### The volume per atom, density and band gap of crystals of space group R3m, as calculated

For 14 crystals of space group R3m, I calculated the volume per atom, density and band gap with r2SCAN in VASP, and the results are in the table below.

```
crystal	volume per atom (Å³)	density (g/cm³)	band gap (eV)
Ti2Ta5SiC6	11.765	11.10	0.0
GaCdSbSe	28.870	5.51	0.6
Ti4NbC2N3	10.031	5.80	0.0
CdPbTeS	27.213	7.31	0.5
NaSiNO	16.342	2.06	0.2
Si4Ge	20.619	2.98	0.7
AlInSbAs	28.907	4.86	0.4
NbVCO	10.535	6.77	0.0
NbAlSiC	13.243	5.01	0.0
TiMoGe	17.590	6.81	0.0
Cs2SnI3Br3	42.072	4.41	0.9
In2Au2SnSb	24.831	9.63	0.0
Ni2PdRu2Si10	14.306	5.47	0.0
Al2In3AsN4	15.674	5.61	0.0
```

The largest volume per atom belongs to Cs2SnI3Br3 (42.072 Å³), while Ti4NbC2N3 has the smallest (10.031 Å³). Where the band gap is larger, the volume per atom tends to be larger too. NaSiNO doesn't follow this. Its band gap is larger than that of In2Au2SnSb (0.2 eV against 0.0 eV), yet its volume per atom, 16.342 Å³, is smaller than the 24.831 Å³ of In2Au2SnSb. The same goes for Si4Ge compared with AlInSbAs. Its band gap is larger, 0.7 eV versus 0.4 eV, but its volume per atom, at 20.619 Å³, is smaller than the 28.907 Å³ of AlInSbAs. Averaged over the 4 crystals that contain carbon, the volume per atom comes to 11.393 Å³. For the rest it is 23.642 Å³.